## Calculation of Poisson's ratio, lattice parameter a and shear modulus for crystals of the Cu3Au type

The Poisson's ratio, lattice parameter a and shear modulus of 16 crystals of the Cu3Au type were obtained from LDA calculations performed with VASP and are collected in the table.

| crystal | Poisson's ratio | a (Å) | shear modulus (GPa) |
|---|---|---|---|
| Mn3Fe | 0.2927 | 3.415 | 162.7 |
| Ni3Si | 0.2937 | 3.433 | 123.2 |
| FeNi3 | 0.2995 | 3.449 | 115.0 |
| NiPt3 | 0.3448 | 3.804 | 100.9 |
| AlCo3 | 0.3253 | 3.463 | 94.6 |
| Fe3Ag | 0.2731 | 3.633 | 81.1 |
| ZnFe3 | 0.3399 | 3.516 | 73.2 |
| HfAl3 | 0.2419 | 4.024 | 72.4 |
| Ti3Hg | 0.3235 | 4.037 | 55.8 |
| TiZn3 | 0.3127 | 3.811 | 54.1 |
| HfZn3 | 0.3145 | 3.930 | 53.6 |
| Al3Rh | 0.3453 | 3.819 | 53.4 |
| Al3Cu | 0.3314 | 3.862 | 40.0 |
| Ag3Au | 0.3829 | 4.013 | 38.7 |
| Ag3Hg | 0.3895 | 4.083 | 30.5 |
| YPb3 | 0.3941 | 4.759 | 14.1 |

- Among the crystals listed, the Poisson's ratio is highest for YPb3, at 0.3941, and lowest for HfAl3, at 0.2419.
- Where the Poisson's ratio is higher, the shear modulus is mostly lower.
- A departure from this tendency is seen for NiPt3 and TiZn3. Although the Poisson's ratio of NiPt3 (0.3448) is higher than that of TiZn3 (0.3127), its shear modulus is higher, at 100.9 GPa against 54.1 GPa.